Calculated minimum optical phonon frequency and volume per atom of crystals of two elements

The table lists the minimum optical phonon frequency and volume per atom of 13 crystals of two elements. All values were calculated with PET-OMat-S+D3(BJ) in UPET 0.3.1.

| crystal | min. optical phonon at Γ (cm⁻¹) | volume per atom (Å³) |
|---|---|---|
| PtS2 (CdI2 type) | 290.80 | 17.2 |
| FeB2 (Pnma) | 222.07 | 7.0 |
| Sn3N4 (I-43d) | 69.05 | 14.8 |
| MgI2 (R-3m) | 66.64 | 33.5 |
| As2Se3 (C2/m) | 57.96 | 23.2 |
| AsI3 (P6_3) | 36.51 | 38.8 |
| PI3 (P6_3) | 31.45 | 38.6 |
| AlS (P6_3/mmc) | 30.63 | 21.2 |
| SnS2 (P6_3mc) | 27.38 | 22.7 |
| InSe (P6_3/mmc) | 17.52 | 29.5 |
| HfSe2 (rutile) | -28.79 | 25.5 |
| SnO2 (P4_2/mnm) | -45.43 | 12.4 |
| In2S3 (R-3m) | -81.34 | 22.1 |

The highest minimum optical phonon frequency in the table is that of PtS2. The lowest is that of In2S3. The volume per atom and the minimum optical phonon frequency show no clear relation in this table.

Negative values in the phonon table are not physical frequencies. They represent imaginary frequencies. An imaginary frequency tells us that the structure cannot remain stable as it is.